For 11 crystals of space group Pmm2 I give here the transverse speed of sound and mean nearest-neighbour distance. The values come from my own calculations with SevenNet-l3i5, run in SevenNet 0.13.0. Unlike the other columns, the mean atomic mass comes from the formula and not from any calculation.

| crystal | transverse speed of sound (km/s) | mean atomic mass (u) | mean nearest-neighbour distance (Å) |
|---|---|---|---|
| VMoN2 | 4.167 | 43.73 | 2.107 |
| BaCaHf2O6 | 3.229 | 63.04 | 2.170 |
| TaWMo2P4 | 3.167 | 85.07 | 2.453 |
| Co2Ni2Cu3Pd | 2.624 | 66.54 | 2.487 |
| TaNbNi6 | 2.321 | 78.25 | 2.531 |
| Co2Ni2CuPd3 | 2.417 | 77.26 | 2.539 |
| TaWMo2As4 | 2.237 | 107.05 | 2.561 |
| TiNbW2Si4 | 2.540 | 77.60 | 2.583 |
| MgZnTeSe | 2.021 | 74.06 | 2.592 |
| Ni3CuAg2Sn2 | 1.717 | 86.60 | 2.648 |
| In3Sb2P | 1.833 | 103.16 | 2.722 |

The transverse speed of sound ranges from 1.717 km/s for Ni3CuAg2Sn2 to 4.167 km/s for VMoN2. I see a general tendency for the mean nearest-neighbour distance to be smaller in crystals whose transverse speed of sound is higher. The tendency does not hold for TiNbW2Si4 and TaNbNi6: with 2.540 km/s the transverse speed of sound of TiNbW2Si4 is higher than the 2.321 km/s of TaNbNi6, while the mean nearest-neighbour distance of TiNbW2Si4, 2.583 Å, is larger than that of TaNbNi6, 2.531 Å. A mean transverse speed of sound of 3.190 km/s for the 3 crystals that contain molybdenum stands against a mean of 2.338 km/s for all others.